The values in the table below are the densities of states near the Fermi level of 11 crystals of space group Cmmm, calculated with r2SCAN using VASP 6.6.1. I should add that the structures used here had already been relaxed with PBE. The mean atomic mass is listed only for reference, since it follows from the formula rather than from the calculations.

\begin{tabular}{lrr}
\hline
crystal & DOS within 0.2 eV of the Fermi level (states/eV per atom) & mean atomic mass (u) \\
\hline
W2Mo & 0.464 & 154.54 \\
HfTaSi2 & 0.441 & 103.90 \\
GePbS4 & 0.358 & 68.01 \\
ZrHfCo4Si4 & 0.457 & 61.78 \\
RuWO4 & 0.422 & 58.15 \\
NbWO4 & 0.495 & 56.79 \\
V3Mn & 0.928 & 51.94 \\
VWO4 & 0.284 & 49.80 \\
TiWO4 & 0.614 & 49.28 \\
Mn2Co2N & 0.659 & 48.35 \\
ZrTi3N4 & 0.415 & 36.36 \\
\hline
\end{tabular}

As far as this table goes, the density of states near the Fermi level shows no clear dependence on the mean atomic mass. For VWO4 and TiWO4 the mean atomic mass is nearly the same, 49.80 u against 49.28 u, whereas the density of states near the Fermi level differs markedly, 0.284 states/eV per atom against 0.614 states/eV per atom.